For 6 films that contain boron, the surface energy and mean nearest-neighbour distance were calculated with SevenNet-l3i5. The calculations were done in SevenNet. The table shows the results.

| crystal | crystal structure | film | surface energy (J/m²) | mean nearest-neighbour distance (Å) |
|---|---|---|---|---|
| GaBSbN(11-20) | R3m | 3.5 Å | 0.2 | 1.7228 |
| LuNi2B2C(100) | I4/mmm | 5.2 Å | 1.9 | 1.8183 |
| CoNiB2(010) | Amm2 | 4.3 Å | 2.6 | 1.9114 |
| MnCoB2(100) | Pmn2_1 | 6.0 Å | 2.7 | 1.9399 |
| NbMoB4(11-20) | P6/mmm | 4.6 Å | 1.8 | 1.9714 |
| Cr3B2(101) | P4/mbm | 8.9 Å | 4.4 | 1.9946 |

Of all crystals in the table, Cr3B2(101) has the highest surface energy, at 4.4 J/m². GaBSbN(11-20) has the lowest surface energy, at 0.2 J/m². Most crystals with a higher surface energy also show a larger mean nearest-neighbour distance. This does not have to hold for every pair. The trend does not hold for CoNiB2(010) and NbMoB4(11-20). CoNiB2(010) has a surface energy of 2.6 J/m², while NbMoB4(11-20) has 1.8 J/m². However, CoNiB2(010) has a mean nearest-neighbour distance of 1.9114 Å, which is smaller than the 1.9714 Å of NbMoB4(11-20).